# Computed gap between filled and empty levels and maximum atomic spin moment across point defects in crystals that contain oxygen

Calculations with PBEsol+U in SIESTA gave the gap between filled and empty levels and maximum atomic spin moment of 14 point defects in crystals that contain oxygen, which are listed here. All structures were relaxed with PBEsol before these calculations.

| crystal | crystal structure | defect | gap between filled and empty levels (eV) | max. spin moment of an atom (μB) |
|---|---|---|---|---|
| HfTi2GeO8 | Cmm2 | O vacancy (site 2 of 4), cell of 23 atoms | 0.00 | 0.5 |
| MgZn3O4 | Cm | Mn-doped, −2.4% biaxial strain in the (11-20) plane, cell of 32 atoms | 0.48 | 4.5 |
| Ta3SbO10 | Pm | Ti-doped, cell of 28 atoms | 0.09 | 0.2 |
| CaCdMo2O8 | I-4 | V-doped, cell of 24 atoms | 0.00 | 0.2 |
| BaSrTi2O6 | Pmm2 | Fe-doped, cell of 40 atoms | 0.00 | 3.6 |
| MgZnCdO3 | Cm | Ni-doped, cell of 36 atoms | 0.23 | 1.7 |
| Li2AlFeO4 | Pmn2_1 | N-doped, cell of 32 atoms | 0.63 | 4.1 |
| Sr2TiO4 | Immm | Sr vacancy, −0.75% biaxial strain in the (100) plane, cell of 34 atoms | 0.00 | 0.2 |
| MnH4Cl2O2 | C2/m | Cr-doped, cell of 36 atoms | 2.72 | 4.6 |
| ZrHfTiGeO8 | Pm | 12.5% N | 0.30 | 0.8 |
| ZrTi3O8 | Cm | Ti vacancy (site 3 of 3), cell of 35 atoms | 0.02 | 0.7 |
| ZnNi3O4 | R-3m | O vacancy (next to 4 Ni and 2 Zn), cell of 31 atoms | 1.75 | 1.6 |
| MnMoO4 | P2/c | W-doped, cell of 24 atoms | 0.91 | 4.4 |
| MgCr2O4 | I4_1/amd | Zn-doped, cell of 28 atoms | 2.40 | 2.8 |

The maximum atomic spin moment is mostly larger where the gap between filled and empty levels is larger, though not in every case. The tendency does not hold for ZrHfTiGeO8 with 12.5% N and Fe-doped BaSrTi2O6. The gap between filled and empty levels of ZrHfTiGeO8 with 12.5% N is larger, 0.30 eV against 0.00 eV, but its maximum atomic spin moment, 0.8 μB, is smaller than that of Fe-doped BaSrTi2O6, 3.6 μB. One more deviation occurs between Zn-doped MgCr2O4 and Mn-doped MgZn3O4. Despite the larger gap between filled and empty levels of Zn-doped MgCr2O4 (2.40 eV, compared with 0.48 eV for Mn-doped MgZn3O4), its maximum atomic spin moment is smaller: 2.8 μB against 4.5 μB. For the 5 crystals that contain titanium, the mean gap between filled and empty levels is 0.06 eV. For the remaining crystals it is 1.02 eV.